Calculations with PBEsol in VASP 6.6.1 were performed for 11 crystals of three elements, and the resulting maximum zone-centre phonon frequency without LO shift, bulk modulus, minimum optical phonon frequency and elastic constant C33 are collected in the table below.

| crystal | structure | max. phonon at Γ, no LO shift (cm⁻¹) | bulk modulus (GPa) | min. optical phonon at Γ (cm⁻¹) | C33 (GPa) |
|---|---|---|---|---|---|
| K2CuBr4 | P4/mmm | 232.4 | 11 | 46.7 | 22 |
| Cd4HgTe5 | R3m | 158.1 | 42 | 17.8 | 68 |
| CaMg2As2 | P-3m1 | 277.7 | 53 | 110.6 | 88 |
| SrCrO4 | I4_1/amd | 930.7 | 66 | 62.4 | 178 |
| Mg4Ta2S9 | P-3c1 | 413.7 | 75 | 35.3 | 128 |
| YAgSb2 | P4/nmm | 168.8 | 76 | 59.3 | 88 |
| ZrHfZn | I4mm | 190.0 | 113 | 134.7 | 133 |
| CdGeN2 | P3m1 | 818.6 | 130 | 82.2 | 320 |
| Sc5InN6 | P-3m1 | 638.3 | 208 | 91.8 | 412 |
| ZrMoC2 | P4/mmm | 686.2 | 289 | 175.4 | 661 |
| WMoN2 | P6_3/mmc | 586.2 | 399 | 80.7 | 813 |

For most entries, a higher maximum zone-centre phonon frequency without LO shift is accompanied by a higher elastic constant C33. An exception is found in SrCrO4 and WMoN2: SrCrO4 has the higher maximum zone-centre phonon frequency without LO shift of the two (930.7 cm⁻¹ against 586.2 cm⁻¹), yet its elastic constant C33 is lower than that of WMoN2 (178 GPa against 813 GPa).

The tendency is also not followed by K2CuBr4 and YAgSb2. For K2CuBr4, the maximum zone-centre phonon frequency without LO shift (232.4 cm⁻¹) is higher than for YAgSb2 (168.8 cm⁻¹), but the elastic constant C33 (22 GPa) is lower than for YAgSb2 (88 GPa). SrCrO4 is found to have the highest maximum zone-centre phonon frequency without LO shift in the table (930.7 cm⁻¹), while Cd4HgTe5 has the lowest (158.1 cm⁻¹).